**A table of electron mean free path at 300 K, phonon-limited resistivity at 300 K and electron–phonon coupling constant for crystals that contain titanium**

Here we look at 13 crystals that contain titanium. For each one, the table gives the electron mean free path at 300 K, phonon-limited resistivity at 300 K and electron–phonon coupling constant, calculated with r2SCAN using the unnamed code.

```
crystal   structure  electron mean free path at 300 K (nm)  resistivity from phonons at 300 K (μΩ cm)  electron–phonon coupling λ
Ti3GaN2    P6_3/mmc                                    2.6                                       84.4                       0.635
TiIrWMo       F-43m                                    2.6                                       48.7                       0.759
TiTa3N4       P-6m2                                    3.4                                       57.1                       0.616
TiW2N3        P-6m2                                    3.5                                       41.6                       0.726
TiTaMo2     Heusler                                    4.1                                       14.4                       0.810
TiTaN2        P-6m2                                    4.2                                       32.8                       0.604
TiNb2C3       P-3m1                                    4.3                                       22.9                       0.731
TiTaN        P4/nmm                                    5.3                                       33.0                       0.396
TiAlMoC      P6_3mc                                    6.4                                       27.0                       0.343
Ti2Cu        I4/mmm                                    7.4                                       26.0                       0.295
TiAl2Co      P4/mmm                                    7.6                                       14.8                       0.258
Ti2NbGe6       C222                                    9.7                                       20.3                       0.302
Ti2AlC         R-3m                                   12.8                                       14.5                       0.190
```

As a rule, crystals with a higher phonon-limited resistivity at 300 K have a shorter electron mean free path at 300 K, though the rule does not hold in every case. One exception is given by Ti2Cu and TiTaMo2, with values of phonon-limited resistivity at 300 K of 26.0 μΩ cm and 14.4 μΩ cm and values of electron mean free path at 300 K of 7.4 nm and 4.1 nm. Here the crystal with the higher phonon-limited resistivity at 300 K, Ti2Cu, has the longer electron mean free path at 300 K. The crystal with the highest phonon-limited resistivity at 300 K is Ti3GaN2 (84.4 μΩ cm), and the one with the lowest phonon-limited resistivity at 300 K is TiTaMo2 (14.4 μΩ cm).